Computed density, band gap, volume per atom and formation energy across crystals that contain tellurium

Here you will find 14 crystals that contain tellurium with their density, band gap, volume per atom and formation energy, each value calculated using PBE as implemented in VASP.

| crystal | density (g/cm³) | band gap (eV) | volume per atom (Å³) | formation energy (eV/atom) |
|---|---|---|---|---|
| GeSn3TeS7 (R3m) | 4.4 | 0.2 | 24.829 | -0.25 |
| Mg3ZnTe4 (Pm-3m) | 5.2 | 0.0 | 26.065 | -0.64 |
| KSrLaTeO6 (F-43m) | 5.3 | 2.3 | 15.473 | -1.96 |
| GeAs2Te3S (Imm2) | 5.4 | 0.0 | 27.863 | 0.08 |
| Cd5Te3Se2 (I-4m2) | 5.5 | 0.4 | 33.558 | -0.51 |
| Zn5PbTe5Se (P3m1) | 5.6 | 0.2 | 30.929 | -0.42 |
| In6Te2C3S (Cm) | 5.7 | 0.0 | 24.609 | 0.39 |
| BaSrCuTeO2 (P4/mmm) | 5.7 | 0.0 | 21.601 | -1.71 |
| In2TeS2 (I4/mmm) | 5.7 | 0.0 | 24.363 | -0.04 |
| As2Te2O (P4/nmm) | 6.0 | 0.0 | 23.370 | -0.12 |
| GeSb2Te4 (I-4m2) | 6.1 | 0.0 | 32.396 | -0.01 |
| CdGeTeSe (R3m) | 6.3 | 0.0 | 25.867 | -0.25 |
| YFeTe3 (cubic perovskite) | 6.4 | 0.0 | 27.503 | -0.13 |
| PdTeSe (P2_1/c) | 7.5 | 0.0 | 23.180 | -0.25 |

The formation energy does not appear to depend in any clear way on the volume per atom for these crystals. The 3 crystals that contain oxygen have a mean volume per atom of 20.148 Å³. The others average 27.378 Å³.